### Point defects in crystals that contain nickel: density of states near the Fermi level and maximum atomic spin moment

The table lists density of states near the Fermi level and maximum atomic spin moment for 10 point defects in crystals that contain nickel. I calculated all values with r2SCAN in the unnamed code. The structures were relaxed beforehand with PBE.

```
crystal   crystal structure                                     defect  DOS within 0.4 eV of the Fermi level (states/eV per atom)  max. spin moment of an atom (μB)
Ni4Pd3                 R-3m                                   16.7% Li                                                      0.937                               1.0
FeCo6Ni5               P3m1                                     20% Pd                                                      0.810                               2.9
Fe2Ni5                 Immm                                      4% Co                                                      0.805                               3.0
Fe4Co3Ni              Im-3m               Ni vacancy, cell of 31 atoms                                                      0.545                               3.1
MnCoNiPd               Pmmm                                     25% Zn                                                      0.530                               3.8
MnNiP                 P-62m        Mn-on-Ni antisite, cell of 27 atoms                                                      0.524                               3.1
Ni2SiGe              Pmc2_1                                     25% Co                                                      0.346                               2.0
NiAgO2                 R-3m                                     25% Ge                                                      0.295                               1.2
Ni4Si3Ge                 Pm                 Co-doped, cell of 32 atoms                                                      0.291                               1.9
MnNi6O8               Fm-3m  O vacancy (6-fold site), cell of 29 atoms                                                      0.141                               2.6
```

The maximum atomic spin moment and the density of states near the Fermi level show no clear connection here.